Calculations with rVV10 in the unnamed plane-wave code gave the density of states near the Fermi level, maximum shift of a host atom and defect formation energy of the 7 point defects in crystals that contain zirconium shown below.

```
crystal,crystal structure,defect,DOS within 0.4 eV of the Fermi level (states/eV per atom),max. shift of a host atom (Å),defect formation energy (eV)
Zr2TiSe4S2,P3m1,"F interstitial, cell of 37 atoms",0.194,0.38,-2.094
Zr3PtTe4S4,Pm,"Pt-on-Zr antisite (site 1 of 3), cell of 24 atoms",0.255,0.38,3.111
ZrTaSn2Se8,P2/m,"Se vacancy (next to 2 Sn and 1 Ta), cell of 35 atoms",0.264,0.50,0.698
ZrPtTeS3,P3m1,"Te vacancy, cell of 23 atoms",0.386,0.13,1.545
ZrTe2,CdI2 type,"Te vacancy, cell of 26 atoms",0.413,0.33,2.476
ZrMoTe4,P2_1/m,"Te vacancy (site 1 of 4), cell of 23 atoms",0.541,0.14,2.970
Zr3TiTe7Se,P3m1,"Ti-on-Te antisite (site 2 of 7), cell of 36 atoms",0.666,0.14,3.555
```

At the two ends of the range in maximum shift of a host atom stand the Se vacancy in ZrTaSn2Se8, with 0.50 Å, and the Te vacancy in ZrPtTeS3, with 0.13 Å. Crystals with a larger maximum shift of a host atom tend to have a lower density of states near the Fermi level. The trend does not hold for the Se vacancy in ZrTaSn2Se8 against the F interstitial in Zr2TiSe4S2. Although the Se vacancy in ZrTaSn2Se8 has a larger maximum shift of a host atom, 0.50 Å compared with 0.38 Å, its density of states near the Fermi level of 0.264 states/eV per atom is higher than the 0.194 states/eV per atom of the F interstitial in Zr2TiSe4S2. Defect energies are given for neutral defects, with atoms exchanged with the pure elements.